Calculated Poisson's ratio, elastic constant C44 and mean nearest-neighbour distance are tabulated for 14 crystals with the zinc-blende structure. Calculations were done with r2SCAN in the unnamed code.

```
crystal,Poisson's ratio,C44 (GPa),mean nearest-neighbour distance (Å)
SiC,0.1557,261,1.8863
SiGe,0.1977,77,2.4013
SnC,0.2246,124,2.1863
GaAs,0.2298,60,2.4538
GaSb,0.2325,44,2.6552
ZnTe,0.2832,34,2.6473
InN,0.3273,83,2.1648
CdTe,0.3436,20,2.8396
ZnO,0.3747,67,1.9713
CuS,0.4101,27,2.2365
CuSe,0.4269,19,2.3559
CdO,0.4309,29,2.1962
CuTe,0.4369,14,2.5288
CuO,0.4443,36,1.9327
```

At 0.4443, the Poisson's ratio of CuO is the highest in the table. The lowest is that of SiC, at 0.1557. A higher elastic constant C44 mostly goes with a lower Poisson's ratio here. Against this trend, the Poisson's ratio of CuO (0.4443) is higher than that of CdTe (0.3436), even though the elastic constant C44 of CuO (36 GPa) is higher than that of CdTe (20 GPa). The Poisson's ratio goes up at some steps and down at others as one element moves down its group: CuO 0.4443, CuS 0.4101, CuSe 0.4269, CuTe 0.4369.